The following table gives bulk modulus, elastic constant C33 and elastic constant C11 for each of 13 crystals that contain arsenic, as calculated at the LDA level in VASP.

```
crystal    structure  bulk modulus (GPa)  C33 (GPa)  C11 (GPa)
B3SbAsP         P3m1              137.67      337.3        302
Ga3AsP2         P3m1               84.59      174.2        163
Al3As2P         P3m1               79.76      154.7        145
Ga3SbAsP        P3m1               70.28      146.5        129
Al5SbAs3P        R3m               72.41      142.7        131
Al3SbAsP        P3m1               70.35      139.8        126
Ga3SbAs2        P3m1               66.06      136.0        120
Al2InAs3        P3m1               69.44      134.2        124
Al2SbAs          R3m               63.42      125.1        114
In3AsP2         P3m1               67.27      124.7        117
Ga3As2P        I-4m2               79.68      124.6        154
Al2BiAs         P3m1               56.35      116.4         95
In4Sb2AsP        I-4               54.67       76.2         77
```

At the upper end of the bulk modulus column stands B3SbAsP with 137.67 GPa. At the lower end stands In4Sb2AsP with 54.67 GPa. There is a general tendency for the bulk modulus to be higher in crystals whose elastic constant C11 is higher. Against this trend, Ga3SbAsP has a higher elastic constant C11 than Al3SbAsP (129 GPa versus 126 GPa), and still the bulk modulus of Ga3SbAsP is lower: 70.28 GPa against 70.35 GPa. For B3SbAsP 137.67 GPa, Al3SbAsP 70.35 GPa, Ga3SbAsP 70.28 GPa, where a single element is exchanged for heavier members of its group, each step lowers the bulk modulus.